Calculated lattice parameter a and lattice parameter b for crystals of space group Ima2 that contain fluorine

The table below lists 7 crystals of space group Ima2 that contain fluorine with their lattice parameter a and lattice parameter b. All of these values come from PBE+U calculations run in VASP 6.6.1.

| crystal | a (Å) | b (Å) |
|---|---|---|
| Na2NiBiF7 | 10.80 | 7.85 |
| Na2CaFeF7 | 11.22 | 7.65 |
| Na2CrCdF7 | 11.05 | 7.70 |
| ZnCrTl2F7 | 10.86 | 8.47 |
| Li2MgFeF7 | 10.59 | 6.82 |
| MgCrTl2F7 | 10.75 | 8.45 |
| Li2InCoF7 | 10.83 | 6.97 |

In this table there is no clear connection between the lattice parameter b and the lattice parameter a. The lattice parameter a is largest for Na2CaFeF7 (11.22 Å) and smallest for Li2MgFeF7 (10.59 Å).